## Table of maximum atomic spin moment, maximum gap near the Fermi level and distance to the site's neighbours, fluorine-doped crystals

Below are 7 fluorine-doped crystals with their maximum atomic spin moment, maximum gap near the Fermi level and distance to the site's neighbours. Each value was computed in Quantum ESPRESSO at the PBE level.

| crystal | crystal structure | defect | max. spin moment of an atom (μB) | max. gap near the Fermi level (eV) | mean distance to neighbours (Å) |
|---|---|---|---|---|---|
| C | – | F-doped, sheet, cell of 32 atoms | 0.1 | 0.5 | 1.6934 |
| Li2PdP2O7 | Imma | F-doped, cell of 24 atoms | 0.6 | 0.9 | 1.8541 |
| ZrHf2TiO8 | Pmm2 | F-doped, cell of 24 atoms | 0.5 | 3.5 | 2.0534 |
| LiCoO2 | R-3m | F-doped, cell of 28 atoms | 0.3 | 0.3 | 2.0965 |
| TiO2 | Pbcn | F-doped, cell of 24 atoms | 0.2 | 2.6 | 2.1352 |
| Mn3Cd2O8 | P6_3mc | F-doped, cell of 26 atoms | 3.0 | 0.6 | 2.1386 |
| ZrHfO4 | P-4m2 | F-doped, cell of 24 atoms | 0.1 | 4.3 | 2.1432 |

Plotted against the maximum atomic spin moment, the maximum gap near the Fermi level shows no clear pattern.